### Calculated phonon-limited resistivity at 300 K, electron mean free path at 300 K and lattice parameter a for crystals of space group Pm-3n

For 7 crystals of space group Pm-3n I computed the phonon-limited resistivity at 300 K, electron mean free path at 300 K and lattice parameter a with r2SCAN in the unnamed plane-wave code, and the results are collected in the table below.

| crystal | resistivity from phonons at 300 K (μΩ cm) | electron mean free path at 300 K (nm) | a (Å) |
|---|---|---|---|
| V3Ir | 16.32 | 8.66 | 4.76 |
| Mo | 20.64 | 6.16 | 5.03 |
| V3Co | 22.35 | 6.57 | 4.62 |
| Nb3Os | 24.70 | 4.85 | 5.15 |
| Nb3Rh | 31.30 | 5.11 | 5.15 |
| Ti3Pd | 82.32 | 1.51 | 5.04 |
| Ta3Pd | 95.53 | 2.11 | 5.17 |

Crystals with a larger lattice parameter a tend to have a higher phonon-limited resistivity at 300 K as well, though the trend is not strict. One pair that goes against the trend is Nb3Os and Ti3Pd. The lattice parameter a is 5.15 Å for Nb3Os and 5.04 Å for Ti3Pd, while the phonon-limited resistivity at 300 K is 24.70 μΩ cm and 82.32 μΩ cm, so the phonon-limited resistivity at 300 K of Nb3Os is lower despite its larger lattice parameter a. Nb3Os and Ta3Pd have nearly the same lattice parameter a (5.15 Å and 5.17 Å), yet their phonon-limited resistivity at 300 K differs clearly, at 24.70 μΩ cm and 95.53 μΩ cm. Of all the entries, Ta3Pd shows the largest lattice parameter a (5.17 Å) and V3Co the smallest (4.62 Å).